Table of maximum atomic spin moment and formation energy for crystals that contain titanium

For 20 crystals that contain titanium I calculated the maximum atomic spin moment and formation energy with PBE, using SIESTA. The results are in the table below.

```
crystal	structure	max. spin moment of an atom (μB)	formation energy (eV/atom)
TiMn2SnO6	R3	4.474	-2.0038
TiVMn2O6	R3	4.300	-2.3205
TiMn2MoO6	R3	4.295	-2.0988
TiTa2CrO8	Imm2	2.949	-2.8203
TiVCrN3	P3m1	2.461	-1.3096
TiBrCl	P4/nmm	1.926	-1.3032
Ti3VO6	R3	1.807	-2.9232
Hf2TiMoO8	P2/m	1.648	-2.9645
Ba4TiRuSn2O12	I4/mmm	1.373	-2.3339
TiNbV2O8	Cmmm	1.344	-2.7385
Hf2TiVO8	P2/m	1.001	-3.1047
TiInH2O4	Pm	0.817	-1.7869
TiTaAg2	P4/mmm	0.744	0.2353
TiTa2NbO8	Imm2	0.639	-2.8362
LaTiRu2O6	R3	0.479	-2.0150
TiTaAl4	F222	0.341	-0.1261
TiNi6SiGe5	P-6m2	0.277	-0.3498
Ti3WO8	Cmmm	0.239	-2.8681
Ti3Ag	Cu3Au type	0.216	0.0940
SrCaTiRuO6	Pmmm	0.123	-2.5726
```

Maximum atomic spin moment ranges from 0.123 μB for SrCaTiRuO6 up to 4.474 μB for TiMn2SnO6. I looked for a link between formation energy and maximum atomic spin moment here and did not find a clear one. TiVMn2O6 and Ba4TiRuSn2O12 are close in formation energy, at -2.3205 eV/atom and -2.3339 eV/atom, yet their maximum atomic spin moments are 4.300 μB and 1.373 μB.